## Change in volume per atom and maximum gap near the Fermi level for a set of point defects in crystals that contain gallium

Below are 8 point defects in crystals that contain gallium. Their change in volume per atom and maximum gap near the Fermi level come from PBE+D3(BJ) calculations run in the unnamed code.

```
crystal     crystal structure                                              defect  change in volume (%)  max. gap near the Fermi level (eV)
Ga3InSe4                 P3m1                          Te-doped, cell of 32 atoms                 1.445                                0.51
GaSe                    P-6m2                                            2.78% Ge                 0.252                                0.49
Ga4Te2SeS                P3m1                          Si-doped, cell of 32 atoms                −0.372                                0.39
GaInTeSe                  R3m                                            11.1% Si                −0.478                                0.32
GaInSe2                    Pm                          Mg-doped, cell of 32 atoms                 0.170                                0.31
GaIn2Se3                   P1                          Cd-doped, cell of 36 atoms                 0.307                                0.27
Ga3InTeSe3               P3m1                           S-doped, cell of 32 atoms                −0.659                                0.24
Ga2TeSe                   R3m  7.69% As, −0.5% biaxial strain in the (0001) plane                −1.266                                0.22
```

In most cases a crystal whose change in volume per atom is larger than another's also has a maximum gap near the Fermi level that is larger. Cd-doped GaIn2Se3 and Si-doped Ga4Te2SeS go the other way. Although the change in volume per atom of Cd-doped GaIn2Se3 is larger (0.307 % versus −0.372 %), its maximum gap near the Fermi level of 0.27 eV is smaller than the 0.39 eV found for Si-doped Ga4Te2SeS. The largest maximum gap near the Fermi level in the set belongs to Te-doped Ga3InSe4 at 0.51 eV, the smallest to Ga2TeSe with 7.69% As at 0.22 eV.